Films that contain molybdenum, with calculated surface energy and mean nearest-neighbour distance

Here you will find 9 films that contain molybdenum, each with its surface energy and mean nearest-neighbour distance. None of these values are measured. They come from PET-OMat-S calculations run in UPET.

| crystal | crystal structure | film | surface energy (J/m²) | mean nearest-neighbour distance (Å) |
|---|---|---|---|---|
| W5Mo2(001) | C2/m | 15.8 Å | 3.22 | 2.668 |
| TiCo2MoSi2(010) | Pmc2_1 | 13.8 Å | 2.66 | 2.364 |
| CoMoSi(110) | half-Heusler | 5.9 Å | 1.94 | 2.335 |
| NbPd2MoSi2(100) | Pmn2_1 | 7.4 Å | 2.17 | 2.457 |
| MgFeCuMo(110) | P4mm | 7.5 Å | 1.45 | 2.540 |
| Ta2WMoSi8(010) | Cmm2 | 8.0 Å | 2.06 | 2.551 |
| IrMo(100) | Pmma | 6.7 Å | 2.46 | 2.664 |
| VCo2MoSi2(100) | Pmn2_1 | 7.1 Å | 2.89 | 2.334 |
| WMoC(11-20) | R3m | 6.0 Å | 2.98 | 2.046 |

Sorting by mean nearest-neighbour distance does not put the crystals in any recognisable order of surface energy. The highest surface energy here is that of W5Mo2(001), 3.22 J/m², and the lowest is that of MgFeCuMo(110), 1.45 J/m².